## Results for point defects in crystals that contain beryllium: change in volume per atom and maximum gap near the Fermi level

The following table holds calculated change in volume per atom and maximum gap near the Fermi level for 12 point defects in crystals that contain beryllium. The calculations used PBEsol and were run in VASP.

| crystal | crystal structure | defect | change in volume (%) | max. gap near the Fermi level (eV) |
|---|---|---|---|---|
| Zn2BeHgTe4 | Pmm2 | Br-doped, cell of 32 atoms | 0.6 | 0.54 |
| KBe2BO3F2 | R32 | Zn-doped, cell of 36 atoms | 2.5 | 5.17 |
| BeCd2Te3 | P3m1 | Bi-doped, cell of 24 atoms | -0.2 | 0.96 |
| BeCdGe2P4 | I-4 | Sn-doped, cell of 40 atoms | 1.2 | 0.92 |
| BeSiN2 | I-42d | O-doped, cell of 32 atoms | 0.0 | 3.10 |
| LiBeAs | P4/nmm | Se-doped, cell of 24 atoms | 1.0 | 0.87 |
| BeSiAs2 | I-42d | Se-doped, cell of 32 atoms | -0.1 | 0.67 |
| BeTe | wurtzite | 5.56% Bi | 0.2 | 1.77 |
| Zn4Be2Se3S3 | Cm | Cl-doped, cell of 36 atoms | 1.0 | 1.80 |
| ZnBe3O4 | I-42m | Al-doped, +0.5% biaxial strain in the (001) plane, cell of 40 atoms | 2.8 | 3.94 |
| BeF2 | P6_222 | Cu-doped, cell of 27 atoms | -1.5 | 4.60 |
| Be5SO4 | R3m | Se-doped, cell of 40 atoms | 1.2 | 0.27 |

Of the crystals in the table, Zn-doped KBe2BO3F2 has the largest maximum gap near the Fermi level, 5.17 eV, and Se-doped Be5SO4 the smallest maximum gap near the Fermi level, 0.27 eV. Between change in volume per atom and maximum gap near the Fermi level, the values in the table reveal no clear connection.